Computed elastic constant C44, elastic constant C12 and shear modulus of crystals of space group I4/mmm

The table lists the elastic constant C44, elastic constant C12 and shear modulus of 9 crystals of space group I4/mmm, which we calculate with PET-OMat-S in UPET.

```
crystal,C44 (GPa),C12 (GPa),shear modulus (GPa)
Pt8SiGe3,51,98.0,55.7
Pt8Si3Ge,53,106.3,58.3
TaBe12,150,-4.0,142.3
TaW2N3,22,330.5,81.7
Ta8Pt,63,158.4,57.5
TaNiSi2,33,197.1,39.3
ZrMo2CN2,71,273.5,102.0
Ta8Cr,35,155.5,39.7
Mn2CoNi12Pt,124,78.9,88.0
```

A higher shear modulus tends to go with a higher elastic constant C44 in this set. One exception involves TaW2N3 and Pt8SiGe3. The shear modulus of TaW2N3 is higher (81.7 GPa against 55.7 GPa), but its elastic constant C44 is lower (22 GPa against 51 GPa). At 142.3 GPa, the shear modulus of TaBe12 exceeds that of every other crystal here, and at 39.3 GPa, the shear modulus of TaNiSi2 falls below all the rest. Splitting the table, we find a mean shear modulus of 51.1 GPa for the 3 crystals that contain silicon and of 85.2 GPa for all others.